Crystals of space group Fmmm that contain tungsten, with calculated formation energy and lattice parameter a

The following 7 crystals of space group Fmmm that contain tungsten were calculated with SevenNet-l3i5 in SevenNet, and the table reports their formation energy and lattice parameter a.

| crystal | formation energy (eV/atom) | a (Å) |
|---|---|---|
| VW2Si6 | -0.3833 | 4.5113 |
| TaW2 | -0.0992 | 3.2199 |
| TaW6 | -0.0363 | 3.1941 |
| TiW2 | -0.0088 | 3.1871 |
| W4Mo | -0.0206 | 3.1843 |
| W3Mo2 | -0.0177 | 3.1795 |
| WMo2 | -0.0180 | 3.1782 |

There is a general tendency for the formation energy to decrease as the lattice parameter a increases, with some departures from it. TiW2 and WMo2 run counter to this tendency. TiW2 has the larger lattice parameter a of the two, 3.1871 Å against 3.1782 Å, but a higher formation energy, -0.0088 eV/atom against -0.0180 eV/atom. The lattice parameters a range from 3.1782 Å for WMo2 to 4.5113 Å for VW2Si6.